Ran 10 sheets that contain indium in VASP 6.6.1 with PBE. The table lists the resulting minimum direct gap and mean nearest-neighbour distance.

| crystal | minimum direct gap (eV) | mean nearest-neighbour distance (Å) |
|---|---|---|
| GaIn3S4 | 1.8 | 2.4739 |
| YInS2Cl2 | 2.9 | 2.5258 |
| YInSe2Cl2 | 2.4 | 2.5948 |
| In4TeSeS2 | 1.3 | 2.6146 |
| YInTe2Cl2 | 1.9 | 2.6831 |
| In2Bi2TeSe3S2 | 1.4 | 2.7045 |
| AlGaIn4Te6 | 1.5 | 2.7162 |
| ScInTeSe2 | 1.3 | 2.7789 |
| InCuTe2 | 0.6 | 2.8169 |
| ScInTe3 | 0.5 | 2.8297 |

As mean nearest-neighbour distance goes up, minimum direct gap mostly goes down. A few rows do not fit. One case that does not fit: AlGaIn4Te6 against In4TeSeS2. The mean nearest-neighbour distance of AlGaIn4Te6 is larger (2.7162 Å against 2.6146 Å). Its minimum direct gap is larger (1.5 eV against 1.3 eV). The mean nearest-neighbour distance of ScInTe3 is the largest here, 2.8297 Å. That of GaIn3S4 is the smallest, 2.4739 Å.